# Table of maximum zone-centre phonon frequency without LO shift, elastic constant C12 and elastic constant C11 for crystals that contain palladium

We calculated maximum zone-centre phonon frequency without LO shift, elastic constant C12 and elastic constant C11 for 14 crystals that contain palladium. The method was PBEsol. The program was the unnamed code. The results are listed below.

```json
[
  {"crystal": "Fe4Co3Pd", "structure": "Im-3m", "max. phonon at Γ, no LO shift (cm⁻¹)": 326, "C12 (GPa)": 207.2, "C11 (GPa)": 222},
  {"crystal": "AgPdSn2", "structure": "P-3m1", "max. phonon at Γ, no LO shift (cm⁻¹)": 193, "C12 (GPa)": 92.6, "C11 (GPa)": 112},
  {"crystal": "AgPd3", "structure": "I4/mmm", "max. phonon at Γ, no LO shift (cm⁻¹)": 217, "C12 (GPa)": 174.0, "C11 (GPa)": 211},
  {"crystal": "AuPd2Sn", "structure": "Heusler", "max. phonon at Γ, no LO shift (cm⁻¹)": 162, "C12 (GPa)": 166.2, "C11 (GPa)": 165},
  {"crystal": "TiPdSi", "structure": "P-62m", "max. phonon at Γ, no LO shift (cm⁻¹)": 376, "C12 (GPa)": 119.8, "C11 (GPa)": 295},
  {"crystal": "PdSnBr6", "structure": "R-3", "max. phonon at Γ, no LO shift (cm⁻¹)": 188, "C12 (GPa)": 12.1, "C11 (GPa)": 22},
  {"crystal": "Th2Pd", "structure": "I4/mcm", "max. phonon at Γ, no LO shift (cm⁻¹)": 149, "C12 (GPa)": 91.9, "C11 (GPa)": 143},
  {"crystal": "Ti2Al2Cu2PdPt", "structure": "P-4m2", "max. phonon at Γ, no LO shift (cm⁻¹)": 319, "C12 (GPa)": 79.3, "C11 (GPa)": 270},
  {"crystal": "AgPdSn", "structure": "I4/mmm", "max. phonon at Γ, no LO shift (cm⁻¹)": 189, "C12 (GPa)": 120.7, "C11 (GPa)": 148},
  {"crystal": "ThAl8Pd4", "structure": "I4/mmm", "max. phonon at Γ, no LO shift (cm⁻¹)": 397, "C12 (GPa)": 82.0, "C11 (GPa)": 259},
  {"crystal": "CaPd5Se", "structure": "P4/mmm", "max. phonon at Γ, no LO shift (cm⁻¹)": 237, "C12 (GPa)": 119.2, "C11 (GPa)": 178},
  {"crystal": "YCdPd", "structure": "P-62m", "max. phonon at Γ, no LO shift (cm⁻¹)": 177, "C12 (GPa)": 77.1, "C11 (GPa)": 131},
  {"crystal": "TiPd7", "structure": "Fm-3m", "max. phonon at Γ, no LO shift (cm⁻¹)": 243, "C12 (GPa)": 176.7, "C11 (GPa)": 260},
  {"crystal": "InFeAgPd", "structure": "F-43m", "max. phonon at Γ, no LO shift (cm⁻¹)": 173, "C12 (GPa)": 140.4, "C11 (GPa)": 138}
]
```

Crystals with a higher maximum zone-centre phonon frequency without LO shift mostly have a higher elastic constant C11 as well. AgPdSn2 and AuPd2Sn are one exception to this. The maximum zone-centre phonon frequency without LO shift of AgPdSn2 is higher (193 cm⁻¹ against 162 cm⁻¹). Its elastic constant C11 is lower (112 GPa against 165 GPa). The 3 crystals that contain titanium have a mean elastic constant C11 of 275 GPa. The others have a mean of 157 GPa.